Below are 13 crystals of space group R-3m, each with its volume per atom, density and minimum direct gap as calculated with r2SCAN in VASP.

```
crystal,volume per atom (Å³),density (g/cm³),minimum direct gap (eV)
Sc2Hf2InN5,12.958,8.096,1.0
Pb5Te3Se2,32.609,8.029,0.8
AgBiSe2,24.837,7.936,1.2
YIn3N4,13.156,7.721,1.2
AlIn3N4,11.558,7.677,1.3
Zn3CdO4,10.586,7.305,0.9
BaPbF6,15.811,6.020,3.7
NaNbN2,11.874,5.032,1.6
Zr3HfS8,19.527,5.022,0.3
InP,25.899,4.674,0.9
MgSe2,24.706,4.083,0.4
KICl2,32.340,3.041,2.7
Li4BrN,13.485,2.497,2.5
```

Sorting by density leaves the volume per atom without a recognizable pattern. Mean atomic mass in u, divided by volume per atom in Å³ and multiplied by 1.6605, gives the density in g/cm³. Among the 5 crystals that contain nitrogen, the mean volume per atom is 12.606 Å³, against 23.289 Å³ for all other entries.